### Crystals of space group F-43m compared by lattice parameter a, formation energy and product of resistivity and mean free path

Using VASP 6.6.1 with PBEsol, we calculated the lattice parameter a, formation energy and product of resistivity and mean free path of 7 crystals of space group F-43m. Here are the numbers.

```
crystal   a (Å)  formation energy (eV/atom)  resistivity × mean free path (×10⁻¹⁶ Ω m²)
AlNiRhRu   5.87                     −0.3070                                       7.741
Zn2AlPd    6.08                     −0.3421                                      10.218
Li2InRh    6.22                     −0.3561                                      10.523
Mg2AlPd    6.40                     −0.3982                                      11.806
ZrZnNi4    6.68                     −0.4391                                      17.865
Li2AlRh    5.94                     −0.4496                                       9.526
Li2GaRh    5.91                     −0.4596                                       9.488
```

The lattice parameter a and the product of resistivity and mean free path put the crystals in exactly the same order.